Using RPBE in SIESTA, we obtain the formation energy and Poisson's ratio of 8 crystals of space group Fm-3m. The table below lists the results.

\begin{tabular}{lrr}
\hline
crystal & formation energy (eV/atom) & Poisson's ratio \\
\hline
Ba2NbAlO6 & -2.87 & 0.242 \\
Rb2CdHgF6 & -2.47 & 0.344 \\
Cs2NaLaCl6 & -2.41 & 0.294 \\
Cs2LiLaCl6 & -2.39 & 0.307 \\
Cs2LaAgCl6 & -2.11 & 0.367 \\
HfNbCl6 & -1.40 & 0.289 \\
TiNbCl6 & -1.37 & 0.278 \\
Sr3In & -0.25 & 0.315 \\
\hline
\end{tabular}

In this table, the formation energy does not follow the Poisson's ratio in any clear way. Of the crystals in the table, 3 contain niobium. Their mean Poisson's ratio is 0.270, that of the others 0.325.